What follows is a table of 12 crystals that contain strontium. The formation energy and minimum direct gap in it were calculated at the vdW-DF-C09 level with SIESTA.

```
crystal     structure  formation energy (eV/atom)  minimum direct gap (eV)
Sr3SbAs         Pm-3m                       -0.99                      0.2
SrPbH4         P4/nmm                       -0.25                      0.4
Ba2SrSn3O9       Cmmm                       -2.43                      0.6
Sr2PbO4        I4/mmm                       -2.21                      1.4
SrZrSnPbO6     P4/mmm                       -2.58                      1.9
Sr2TiSnO6      P4/mmm                       -3.01                      2.4
SrTiSnPbO6     P4/mmm                       -2.53                      2.4
Sr2SnO4        I4/mmm                       -2.65                      2.8
Sr2MgWO6         I4/m                       -3.12                      3.0
Sr2TiSnO6       Fm-3m                       -2.98                      3.2
SrZrO3         I4/mcm                       -3.64                      3.7
BaSrCl2F2        R-3m                       -3.43                      3.8
```

Of all the entries, Sr3SbAs has the smallest minimum direct gap (0.2 eV), while BaSrCl2F2 has the largest (3.8 eV). As a rough rule, crystals with a larger minimum direct gap here tend to have a lower formation energy, though not in every case. Sr2SnO4 and Sr2TiSnO6 (P4/mmm) go against the trend. The minimum direct gap is larger for Sr2SnO4 (2.8 eV versus 2.4 eV), but the formation energy of Sr2SnO4 (-2.65 eV/atom) is higher than that of Sr2TiSnO6 (P4/mmm) (-3.01 eV/atom).